VASP calculations with r2SCAN provided the substitution energy, change in volume per atom, distance to the site's neighbours and maximum gap near the Fermi level of the 9 point defects in crystals that contain gallium in the table.

| crystal | crystal structure | defect | substitution energy (eV) | change in volume (%) | mean distance to neighbours (Å) | max. gap near the Fermi level (eV) |
|---|---|---|---|---|---|---|
| ScAl2GaO6 | R3 | Zn-doped, cell of 40 atoms | 6.1 | 1.568 | 2.09 | 5.02 |
| Al2Ga3InN6 | P3m1 | Hg-doped, cell of 48 atoms | 5.2 | 1.604 | 2.21 | 1.31 |
| Ga5InP6 | P3m1 | Ge-doped, cell of 36 atoms | 1.8 | 0.488 | 2.42 | 0.89 |
| GaInCu2O4 | P-3m1 | Ge-doped, cell of 32 atoms | 2.2 | 1.171 | 2.02 | 0.33 |
| Ga6As5P | P3m1 | In-doped, cell of 36 atoms | 0.2 | 1.210 | 2.57 | 1.05 |
| Ga5BP6 | P3m1 | C-doped, cell of 36 atoms | 2.2 | -2.964 | 2.00 | 0.75 |
| GaCuSe2 | I-42d | Al-doped, cell of 32 atoms | -0.7 | -0.117 | 2.41 | 0.65 |
| GaInAsP | R3m | Si-doped, cell of 32 atoms | 1.5 | -0.413 | 2.40 | 0.54 |
| Ga2InAs2P | P3m1 | Cd-doped, cell of 24 atoms | 0.8 | -0.671 | 2.57 | 0.33 |

Crystals with a larger distance to the site's neighbours generally have a lower substitution energy. Contrary to this tendency, the substitution energy of Zn-doped ScAl2GaO6 (6.1 eV) is higher than that of C-doped Ga5BP6 (2.2 eV), even though the distance to the site's neighbours of Zn-doped ScAl2GaO6 (2.09 Å) is larger than that of C-doped Ga5BP6 (2.00 Å). Averaged over the 3 crystals that contain arsenic, the distance to the site's neighbours is 2.51 Å. Over the other crystals it is 2.19 Å. All defects are neutral, and their energies refer to atoms exchanged with the pure elements.